Band gaps of crystals of space group Cm

These are calculated values, not measured ones: band gaps for 18 crystals of space group Cm, computed with r2SCAN using VASP. These runs start from structures that had already been relaxed with PBE. The calculations do not produce the mean atomic mass. It is taken from the formula.

```
crystal     band gap (eV)  mean atomic mass (u)
Y2Sc3InSb6          0.000                 96.50
SiSnPb              0.000                118.00
WMo7N8              0.000                 60.47
Ta2NbCN2            0.000                 82.47
Si6Ge3Sn2C          0.000                 52.99
InBSb2              0.000                 92.29
Si3Ge3Sn2           0.000                 67.45
TaNbN2              0.000                 75.47
Si5Ge6Pb            0.168                 65.28
Si5Ge3              0.288                 44.79
Si3Ge5              0.454                 55.93
Cd3Se2S             1.045                 87.87
ZrHf2SiS8           1.402                 61.06
AlB2N3              1.585                 15.10
AlGaIn2S6           1.642                 51.87
MgZnO2              2.387                 30.42
Ti3GeO8             3.049                 28.69
Mg3ZnO4             3.084                 25.29
```

There is a tendency for the mean atomic mass to be lower where the band gap is larger. An exception to this is Cd3Se2S compared with Si6Ge3Sn2C. Its band gap is larger (1.045 eV against 0.000 eV), and still its mean atomic mass (87.87 u) is higher than that of Si6Ge3Sn2C (52.99 u). The 3 crystals that contain oxygen have a mean band gap of 2.840 eV, against 0.439 eV for the rest.